Using GPAW 26.7.0 with PBE, the band gaps were calculated for 9 crystals that contain arsenic, and the table below presents them side by side. It should be kept in mind that the geometries come from a prior relaxation with PBEsol. Unlike the other columns, the mean atomic mass is not computed from the calculations. It is fixed by the formula alone.

| crystal | structure | band gap (eV) | mean atomic mass (u) |
|---|---|---|---|
| Ga3AsP2 | P3m1 | 1.311 | 58 |
| Na2Mn2SbAs | P4mm | 0.193 | 59 |
| Al2SbAs | Cm | 0.619 | 63 |
| ZnCdAsCl | P-6m2 | 0.000 | 72 |
| NaAsTeSe | P3m1 | 0.613 | 76 |
| BaCu2As2 | I4/mmm | 0.000 | 83 |
| In2AsP | P3m1 | 0.149 | 84 |
| ZnCd5As2P2 | Cmmm | 0.000 | 84 |
| In4Sb2AsP | Cm | 0.000 | 101 |

On the whole, the mean atomic mass and the band gap move in opposite directions: where the mean atomic mass is higher, the band gap is mostly smaller, with some exceptions. A counterexample is provided by In2AsP, whose mean atomic mass of 84 u is higher than the 72 u of ZnCdAsCl, while its band gap (0.149 eV) is nevertheless larger than the 0.000 eV of ZnCdAsCl. A close similarity in mean atomic mass does not guarantee one in band gap. Ga3AsP2 (58 u) and Na2Mn2SbAs (59 u) are a case in point, with a band gap of 1.311 eV and 0.193 eV.